This table collects our LDA results for the maximum shift of a host atom and defect formation energy of 6 hydrogen interstitials in crystals that contain tin. We run all calculations in the unnamed plane-wave code.

| crystal | crystal structure | defect | max. shift of a host atom (Å) | defect formation energy (eV) |
|---|---|---|---|---|
| Cu3Au3Sn2 | Amm2 | H interstitial, cell of 33 atoms | 0.5 | 0.5 |
| SiSn | Cm | H interstitial, cell of 33 atoms | 0.5 | 0.7 |
| Si7Ge8Sn | F-43m | H interstitial, cell of 33 atoms | 0.5 | 1.1 |
| Si11Sn | R3 | H interstitial, cell of 25 atoms | 0.4 | 1.1 |
| BaSrTiSnO6 | Pmm2 | H interstitial, cell of 31 atoms | 0.2 | 1.3 |
| Si7SnC8 | F-43m | H interstitial, cell of 33 atoms | 0.2 | 2.4 |

The defect formation energy is highest for the H interstitial in Si7SnC8, at 2.4 eV, and lowest for the H interstitial in Cu3Au3Sn2, at 0.5 eV. Sorting the rows by maximum shift of a host atom shows that the defect formation energy mostly drops along the way, so a larger maximum shift of a host atom tends to mean a lower defect formation energy.

The defects are neutral, and their energies refer to atoms exchanged with the pure elements.